Computed density and mean nearest-neighbour distance for crystals that contain lithium

For 13 crystals that contain lithium, the table gives the density and mean nearest-neighbour distance as calculated with CHGNet 0.3.0 in the chgnet package. Only the mean atomic mass derives from the formula itself, not from the calculations.

| crystal | density (g/cm³) | mean atomic mass (u) | mean nearest-neighbour distance (Å) |
|---|---|---|---|
| Li2S (antifluorite) | 1.65 | 15.3 | 2.47 |
| LiTiO2 (R3m) | 3.78 | 21.7 | 2.06 |
| Li3Ti8O16 (P-4m2) | 3.61 | 24.4 | 1.99 |
| Ba2NaLiAs2 (P-62m) | 4.32 | 75.7 | 3.11 |
| LiHf2FeO6 (Amm2) | 6.17 | 51.6 | 1.96 |
| LiFeP2O7 (P2_1) | 2.91 | 21.5 | 1.62 |
| Li2ZnCdP2 (P-4m2) | 4.02 | 42.3 | 2.55 |
| LiMg (CsCl type) | 1.27 | 15.6 | 2.98 |
| Li2ZrF6 (P-31m) | 3.46 | 24.3 | 2.05 |
| LiRh (WC type) | 6.80 | 54.9 | 2.64 |
| NaLiICl (R3m) | 3.17 | 48.1 | 2.82 |
| Li2Ga4PtRh (R-3m) | 8.49 | 73.8 | 2.62 |
| LiInO2 (I4_1/amd) | 5.55 | 38.4 | 2.19 |

A higher density largely goes together with a higher mean atomic mass, though not for every pair of crystals. Compared with NaLiICl, LiTiO2 has a higher density (3.78 g/cm³ against 3.17 g/cm³) but a lower mean atomic mass (21.7 u against 48.1 u), contrary to the trend. NaLiICl is less dense than LiTiO2 despite its heavier atoms. The reason lies in the volume per atom, 25.22 Å³ for NaLiICl against 9.52 Å³ for LiTiO2, which more than offsets the extra mass because density equals mean atomic mass over volume per atom. LiHf2FeO6 and Ba2NaLiAs2 form a further counterexample. Although LiHf2FeO6 has the higher density (6.17 g/cm³ versus 4.32 g/cm³), it has a lower mean atomic mass, with 51.6 u against 75.7 u for Ba2NaLiAs2. Although the atoms of Ba2NaLiAs2 are heavier, it is the less dense of the two because they take up more room, with a volume per atom of 29.13 Å³ against 13.89 Å³ for LiHf2FeO6. Since density is the mean atomic mass divided by the volume per atom, this difference in volume accounts for the result.